What follows is a set of 10 crystals of space group P31m, with the formation energy and volume per atom of each worked out by calculation with PBEsol in Quantum ESPRESSO.

| crystal | formation energy (eV/atom) | volume per atom (Å³) |
|---|---|---|
| Zn5CdTe3Se3 | -0.494 | 26.013 |
| Al6SbAs3P2 | -0.416 | 22.907 |
| Cu6I3Br2F | -0.321 | 22.435 |
| Na6S5O | -0.898 | 20.840 |
| Al5GaP6 | -0.543 | 20.369 |
| Ta4CN | -0.861 | 13.311 |
| TaNb2V3N6 | -0.959 | 11.598 |
| TaNb2Cr3N6 | -0.720 | 11.392 |
| Ta2NbCr3N6 | -0.722 | 11.386 |
| YSc3Al3In2N9 | -1.229 | 10.851 |

- As a loose trend, the volume per atom is larger in those crystals whose formation energy is higher.
- The comparison of TaNb2Cr3N6 with Na6S5O goes against the trend. With -0.720 eV/atom to -0.898 eV/atom, TaNb2Cr3N6 has the higher formation energy, but with 11.392 Å³ to 20.840 Å³, its volume per atom is the smaller of the two.
- A further exception comes from Cu6I3Br2F and Zn5CdTe3Se3. The formation energy of Cu6I3Br2F is higher, -0.321 eV/atom compared with -0.494 eV/atom, but its volume per atom of 22.435 Å³ is smaller than the 26.013 Å³ found for Zn5CdTe3Se3.